We calculated the interlayer binding energy, mean nearest-neighbour distance and minimum direct gap of 6 sheets that contain antimony with rev-vdW-DF2, using VASP 6.6.1, and collected the results in the table below.

| crystal | form | binding energy of the two layers (J/m²) | mean nearest-neighbour distance (Å) | minimum direct gap (eV) |
|---|---|---|---|---|
| Ge2BiSbSe5 | turned 180°, Se over a deeper Se | 0.31 | 2.824 | 0.37 |
| PbSb2Te4 | turned 180°, Te over Sb | 0.33 | 3.100 | 0.45 |
| BiSbSe3 | parallel, Se over Sb | 0.29 | 2.877 | 0.51 |
| SnBiSbTe4 | parallel, Te over Sb | 0.30 | 3.095 | 0.53 |
| SnBiSbS4 | parallel, S over Sb | 0.27 | 2.784 | 0.63 |
| Ge2Sb2S5 | turned 180°, S over S | 0.18 | 2.686 | 0.70 |

The largest mean nearest-neighbour distance in the table belongs to PbSb2Te4 (3.100 Å), and the smallest to Ge2Sb2S5 (2.686 Å). The mean nearest-neighbour distance and the interlayer binding energy mostly move together here. A crystal with a larger mean nearest-neighbour distance usually also has a higher interlayer binding energy. The trend does not hold for BiSbSe3 and Ge2BiSbSe5. The mean nearest-neighbour distance is 2.877 Å for BiSbSe3 and 2.824 Å for Ge2BiSbSe5, while the interlayer binding energy is 0.29 J/m² for BiSbSe3, which is lower than the 0.31 J/m² of Ge2BiSbSe5.